## Calculated density of states near the Fermi level and density of crystals that contain silicon

The following table gathers 11 crystals that contain silicon, together with their density of states near the Fermi level and density as calculated at the vdW-DF-cx level in SIESTA. Keep in mind that the mean atomic mass needs no calculation at all: the formula alone determines it.

| crystal | structure | mean atomic mass (u) | DOS within 0.2 eV of the Fermi level (states/eV per atom) | density (g/cm³) |
|---|---|---|---|---|
| SiSnAs2 | I-42d | 74.16 | 0.087 | 5.09 |
| Si4GeC | P3m1 | 32.83 | 0.108 | 3.09 |
| ZrTaSi2Ge2 | C2 | 78.93 | 0.271 | 8.08 |
| CoPd2PtSi4 | Pm | 72.40 | 0.282 | 8.52 |
| HfTi3Si4 | Pm | 54.30 | 0.290 | 5.87 |
| TiTaSi2Ge2 | C2 | 71.71 | 0.299 | 7.84 |
| SiC | P3m1 | 20.05 | 0.314 | 3.11 |
| In4SiPb | R3m | 115.76 | 0.414 | 7.01 |
| TaSi3SnC3 | R3m | 52.49 | 0.415 | 6.48 |
| Al4SiPb | R3m | 57.20 | 0.444 | 4.49 |
| ZrVSiGe | Pmm2 | 60.72 | 0.852 | 6.21 |

As for the density, the two ends of the range are marked by CoPd2PtSi4 with 8.52 g/cm³ and by Si4GeC with 3.09 g/cm³. There is a general tendency in the table for the mean atomic mass to increase as the density increases. Contrary to this tendency, CoPd2PtSi4 has a higher density than In4SiPb (8.52 g/cm³ against 7.01 g/cm³), while its mean atomic mass is lower (72.40 u against 115.76 u). The lower density of In4SiPb comes from how much room its atoms occupy, not from their mass: they are in fact heavier than those of CoPd2PtSi4, but the volume per atom of 27.4 Å³ exceeds the 14.1 Å³ of CoPd2PtSi4 by enough to reverse the order. Compare also TaSi3SnC3 with SiSnAs2. Although TaSi3SnC3 has the higher density, 6.48 g/cm³ as opposed to 5.09 g/cm³, the mean atomic mass of TaSi3SnC3 is lower: 52.49 u against 74.16 u for SiSnAs2. Although the atoms of SiSnAs2 are heavier, it is the less dense of the two, because they take up more room: 24.2 Å³ per atom against 13.4 Å³ for TaSi3SnC3. Since density is the mean atomic mass divided by the volume per atom, this larger volume accounts for the result.